**Crystals of space group I-4: elastic constant C12 and shear modulus**

The elastic constant C12 and shear modulus given here for 14 crystals of space group I-4 are calculated values, obtained with PBEsol in Quantum ESPRESSO.

```
crystal      C12 (GPa)  shear modulus (GPa)
HfTiS4               1                  7.2
AlInHgSe4           21                 16.4
Al2HgTe4            19                 17.6
BPSe4                0                 20.4
AlCdCuHgSe4         53                 20.6
ZnAlInSe4           36                 21.7
Zn5Te4Se            35                 24.9
BeMoO4              50                 27.2
BPS4                -2                 28.2
Al4SeC2S            78                 63.7
Mg2SiSnN4          102                 76.3
Zn2InPN4           132                 84.0
ZrHfSiGeO8         193                 99.7
Zn2GaPN4           143                104.4
```

- With 104.4 GPa, the shear modulus of Zn2GaPN4 is the highest in the table. That of HfTiS4, 7.2 GPa, is the lowest.
- A general tendency is observed for the elastic constant C12 and the shear modulus to rise together.
- One departure is seen for AlInHgSe4, whose elastic constant C12 of 21 GPa is higher than the -2 GPa of BPS4, while its shear modulus of 16.4 GPa is lower than the 28.2 GPa of BPS4.
- A mean shear modulus of 88.2 GPa is found for the 3 crystals that contain nitrogen. The others average 31.6 GPa.